# Table of mean nearest-neighbour distances for crystals that contain nitrogen

This table holds calculated mean nearest-neighbour distances for 17 crystals that contain nitrogen. The calculations used SevenNet-0 and were run in SevenNet. The mean atomic mass column is derived from the formulas, not from the calculations.

```
crystal,structure,mean nearest-neighbour distance (Å),mean atomic mass (u)
Zr3HfCN3,P3m1,2.294,63
Y2Sc4Al3InN10,C2/m,2.160,35
TaNbN,P4/nmm,2.264,96
Sc4AlN5,C2/m,2.179,28
AlGaPN,Pmm2,2.073,35
Al10GaInP6N6,P1,2.068,30
ZrHfN2,P4/nmm,2.247,74
HfTiN2,P-6m2,2.193,64
RbInCuN2,P-4m2,2.344,58
Ga2InN3,Cm,1.998,49
HfTa2CN2,P3m1,2.202,97
MgSiN2,R-3m,1.999,20
NbCr2CN2,P3m1,2.091,39
Nb4C3N,Pm-3m,2.246,53
Cs2CdFeC6N6,Fm-3m,1.628,37
YScGaN3,Imm2,2.217,41
Y2AlGa2N5,R3m,2.230,41
```

The mean nearest-neighbour distance is largest for RbInCuN2 (2.344 Å) and smallest for Cs2CdFeC6N6 (1.628 Å). Crystals with a larger mean nearest-neighbour distance mostly have a higher mean atomic mass as well. Against this trend, Sc4AlN5 has a mean atomic mass of 28 u, which is lower than the 49 u of Ga2InN3, although its mean nearest-neighbour distance of 2.179 Å is larger than the 1.998 Å of Ga2InN3.